Computed band gaps of crystals that contain magnesium

We calculated the band gaps of 10 crystals that contain magnesium. The method was PBE+D3(BJ), and the program was CP2K 2026.2. The results fill the table below. The crystal structures were relaxed beforehand with a different method, PBE. No calculation went into the mean atomic mass. The formula determines it. The band gaps here come from PBE+D3(BJ). Such values are usually smaller than measured ones.

| crystal | band gap (eV) | mean atomic mass (u) |
|---|---|---|
| CaMgSi2O6 (C2/c) | 4.9 | 21.7 |
| Ba2MgB6O12 (R-3) | 5.2 | 26.5 |
| Mg3AlBS6 (Pmn2_1) | 2.5 | 27.6 |
| BaMgC2O6 (R-3m) | 4.1 | 28.2 |
| Mg2As2O7 (C2/m) | 2.9 | 28.2 |
| MgZnO2 (P3m1) | 1.5 | 30.4 |
| SrCaMg4 (P6_3mc) | 0.0 | 37.5 |
| MgZn3Se4 (R-3m) | 0.0 | 67.0 |
| MgZnCd2Te4 (Amm2) | 0.9 | 103.1 |
| SrMg2Bi2 (P-3m1) | 0.5 | 110.8 |

Sort the crystals by mean atomic mass, and the band gap mostly falls as you go. MgZnCd2Te4 and SrCaMg4 go against the trend. The mean atomic mass is 103.1 u for MgZnCd2Te4 and 37.5 u for SrCaMg4. But the band gap is 0.9 eV for MgZnCd2Te4 and 0.0 eV for SrCaMg4, so it is larger for MgZnCd2Te4.